The table below lists 10 sheets that contain tellurium with their energy above the bulk, electron affinity and effective electron mass. All values were calculated with r2SCAN+D3(BJ) in the unnamed code.

| crystal | form | energy above the bulk (J/m²) | electron affinity (eV) | electron mass (mₑ) |
|---|---|---|---|---|
| SiBiTe3 | 2 layers | 0.3 | 3.853 | 0.13 |
| As2Te2S | 2 layers | 0.4 | 3.963 | 0.09 |
| InTe | 3 layers | 0.2 | 4.043 | 0.31 |
| Sb2Te3 | 2 layers | 0.3 | 4.207 | 0.10 |
| Bi2Te3 | single layer | 0.3 | 4.373 | 0.10 |
| TiGeTe6 | 2 layers | 0.4 | 4.378 | 0.13 |
| YSiTe3 | 3 layers | 0.3 | 4.721 | 0.34 |
| CdMoTeO6 | 2 layers | 0.6 | 4.814 | 1.09 |
| ThTe3 | 2 layers | 0.3 | 4.916 | 0.29 |
| ZrHf2Te2S4 | 2 layers | 0.3 | 5.066 | 0.46 |

The largest effective electron mass in the table belongs to CdMoTeO6 (1.09 mₑ). The smallest effective electron mass belongs to As2Te2S (0.09 mₑ). If you compare pairs of crystals, the one with the larger electron affinity mostly also has the larger effective electron mass. The tendency does not hold for TiGeTe6 and InTe. The electron affinity of TiGeTe6 is 4.378 eV and that of InTe is 4.043 eV, but the effective electron mass of TiGeTe6 (0.13 mₑ) is smaller than that of InTe (0.31 mₑ).